This section reports calculated band gap, work function and mean nearest-neighbour distance for 10 films that contain oxygen. All values come from PBE calculations carried out in GPAW.

| crystal | crystal structure | film | band gap (eV) | work function (eV) | mean nearest-neighbour distance (Å) |
|---|---|---|---|---|---|
| Ti2O3(001) | Pnma | 12.3 Å | 0.00 | 3.5 | 2.0029 |
| HfWO4(100) | I-4m2 | 4.0 Å | 0.00 | 3.8 | 1.9296 |
| NaCoO2(11-20) | R-3m | 4.4 Å | 0.00 | 3.5 | 1.9809 |
| KCO2(010) | Pbam | 5.5 Å | 0.00 | 3.7 | 1.6108 |
| TiVO4(100) | I-4m2 | 7.5 Å | 0.00 | 4.7 | 1.8384 |
| CdO(110) | rock salt | 10.1 Å | 0.00 | 4.9 | 2.2976 |
| TiWO4(010) | Cmmm | 3.5 Å | 0.00 | 4.6 | 1.9389 |
| CoPdSeO(11-20) | R3m | 7.9 Å | 0.00 | 5.0 | 2.0345 |
| WO2(100) | – | 10 Å, O at the surface | 0.00 | 5.9 | 1.9411 |
| TiCrO4(010) | Cmmm | 9.7 Å | 0.00 | 5.9 | 1.8891 |

There is no evident trend linking the work function to the mean nearest-neighbour distance across these entries.